## Comparing point defects in crystals that contain aluminium by change in volume per atom, substitution energy and distance to the site's neighbours

The table below lists the change in volume per atom, substitution energy and distance to the site's neighbours of 13 point defects in crystals that contain aluminium, all calculated with SevenNet-0+D3(BJ) in SevenNet.

| crystal | crystal structure | defect | change in volume (%) | substitution energy (eV) | mean distance to neighbours (Å) |
|---|---|---|---|---|---|
| Al2O3 | R-3c | Cl-doped, cell of 40 atoms | 3.395 | 5.7 | 2.1709 |
| Sc4AlN5 | R-3m | Cd-doped, cell of 40 atoms | 2.523 | 4.4 | 2.2772 |
| Al6Sb2As3P | Cm | Sn-doped, cell of 24 atoms | 1.905 | 1.5 | 2.6002 |
| Al3Ga2InN6 | P3m1 | Zn-doped, cell of 36 atoms | 1.279 | 3.6 | 2.0639 |
| ScAlIn2O6 | P-6m2 | F-doped, cell of 30 atoms | 1.157 | -0.2 | 1.9087 |
| GaAl3N4 | Pm | O-doped, cell of 32 atoms | 0.944 | -2.0 | 1.9914 |
| ScAl3O6 | R3 | N-doped, cell of 40 atoms | 0.557 | 5.2 | 1.9756 |
| ScTa2AlO8 | Imm2 | F-doped, cell of 36 atoms | 0.131 | -0.3 | 2.1821 |
| Al2CdS4 | I-4 | Zn-doped, cell of 35 atoms | -0.003 | 1.8 | 2.3333 |
| Al2Ga3InN6 | P-4m2 | Sc-doped, cell of 48 atoms | -0.407 | -3.5 | 2.0716 |
| ScAlInN3 | P3m1 | O-doped, cell of 48 atoms | -0.515 | -2.7 | 2.2397 |
| Al2GaSb3 | I-4m2 | Se-doped, cell of 30 atoms | -1.951 | -1.0 | 2.4942 |
| Al2GaInO6 | R3 | Si-doped, cell of 40 atoms | -2.351 | -1.9 | 1.8640 |

The highest substitution energy in the table belongs to Cl-doped Al2O3 (5.7 eV), the lowest substitution energy to Sc-doped Al2Ga3InN6 (-3.5 eV). There is a rough trend that the substitution energy is higher where the change in volume per atom is larger.

The trend breaks for Sn-doped Al6Sb2As3P and N-doped ScAl3O6. Sn-doped Al6Sb2As3P has a change in volume per atom of 1.905 % and N-doped ScAl3O6 one of 0.557 %, yet the substitution energy is 1.5 eV for Sn-doped Al6Sb2As3P and 5.2 eV for N-doped ScAl3O6, so lower for Sn-doped Al6Sb2As3P. O-doped GaAl3N4 and Zn-doped Al2CdS4 are a further case. With a change in volume per atom of 0.944 % against -0.003 %, O-doped GaAl3N4 has the larger change in volume per atom, and still its substitution energy is lower: -2.0 eV for O-doped GaAl3N4, 1.8 eV for Zn-doped Al2CdS4. Looking at the 5 crystals that contain gallium, their substitution energy averages -1.0 eV. The other crystals average 1.9 eV.